### Computed work function, density of states near the Fermi level and mean nearest-neighbour distance for films that contain copper

Below are 7 films that contain copper, each with its work function, density of states near the Fermi level and mean nearest-neighbour distance as calculated with PBE in VASP 6.6.1.

| crystal | crystal structure | film | work function (eV) | DOS within 0.2 eV of the Fermi level (states/eV per atom) | mean nearest-neighbour distance (Å) |
|---|---|---|---|---|---|
| Ni2Cu3Pt(111) | – | 13 Å, Pt at the surface | 5.54 | 1.002 | 2.3657 |
| Al10Cu3Ru2(101) | – | 10 Å, Ru at the surface | 4.59 | 0.384 | 2.4773 |
| Cu2AuPdSn2(100) | I4mm | 4.0 Å | 4.30 | 0.446 | 2.6153 |
| LaCu2Sn2(100) | P4/nmm | 9.0 Å | 4.01 | 0.560 | 2.7314 |
| AlCu(001) | Pmmn | 5.2 Å | 3.77 | 0.331 | 2.5602 |
| Ti5Cu3Ag2(100) | – | 8 Å, Ag at the surface | 3.71 | 1.095 | 2.6504 |
| YCu(110) | CsCl type | 12.3 Å | 3.26 | 0.797 | 2.9150 |

Crystals with a larger mean nearest-neighbour distance mostly have a smaller work function. Cu2AuPdSn2(100) departs from this tendency: its mean nearest-neighbour distance is larger than that of AlCu(001) (2.6153 Å against 2.5602 Å), yet its work function is larger (4.30 eV against 3.77 eV). The mean nearest-neighbour distance ranges from 2.3657 Å for Ni2Cu3Pt(111) to 2.9150 Å for YCu(110).